The table below lists outward shift of the neighbours, gap between filled and empty levels and maximum shift of a host atom for 13 selenium vacancies, all calculated with PBEsol in the unnamed plane-wave code.

```
crystal     crystal structure                                                                   defect  mean outward shift of neighbours (Å)  gap between filled and empty levels (eV)  max. shift of a host atom (Å)
Pb3SeS2                  Immm                                             Se vacancy, cell of 29 atoms                                 -0.08                                      0.19                            0.2
MgPb5Se4S2                P-1                              Se vacancy (next to 6 Pb), cell of 35 atoms                                 -0.10                                      0.23                            0.2
Pb7Se2S5                 C2/m                                             Se vacancy, cell of 27 atoms                                 -0.11                                      0.25                            0.1
ZnHg3Se2S2               Pmm2                                             Se vacancy, cell of 31 atoms                                 -0.11                                      0.62                            0.8
Li2In2SeS3                 C2                                             Se vacancy, cell of 47 atoms                                 -0.12                                      2.13                            0.6
Ge5SnSe6                   Pm                               Se vacancy (site 2 of 4), cell of 23 atoms                                 -0.16                                      0.00                            0.6
Zn2SeS                    R3m                                             Se vacancy, cell of 27 atoms                                 -0.31                                      2.08                            0.6
MgCdSeS                  P3m1                                             Se vacancy, cell of 35 atoms                                 -0.32                                      1.56                            0.9
GeSe2                    Fdd2                               Se vacancy (site 2 of 3), cell of 35 atoms                                 -0.33                                      1.18                            1.0
CdSe                   Cmc2_1  Se vacancy, −0.8% biaxial strain in the (11-20) plane, cell of 31 atoms                                 -0.34                                      1.29                            0.7
Ge2SeS                      –                                      Se vacancy, sheet, cell of 31 atoms                                 -0.42                                      0.83                            0.6
Cd6TeSe5                 P3m1                               Se vacancy (site 2 of 5), cell of 35 atoms                                 -0.46                                      0.08                            1.0
ZnCd6Se3S4                R3m                               Se vacancy (site 3 of 3), cell of 41 atoms                                 -0.53                                      0.76                            0.5
```

There's no obvious connection between maximum shift of a host atom and gap between filled and empty levels in these numbers. Of all entries, the Se vacancy in Li2In2SeS3 shows the largest gap between filled and empty levels, 2.13 eV, and the Se vacancy in Ge5SnSe6 the smallest, 0.00 eV. Splitting the table, the 3 crystals that contain lead average 0.22 eV in gap between filled and empty levels, and the others 1.05 eV.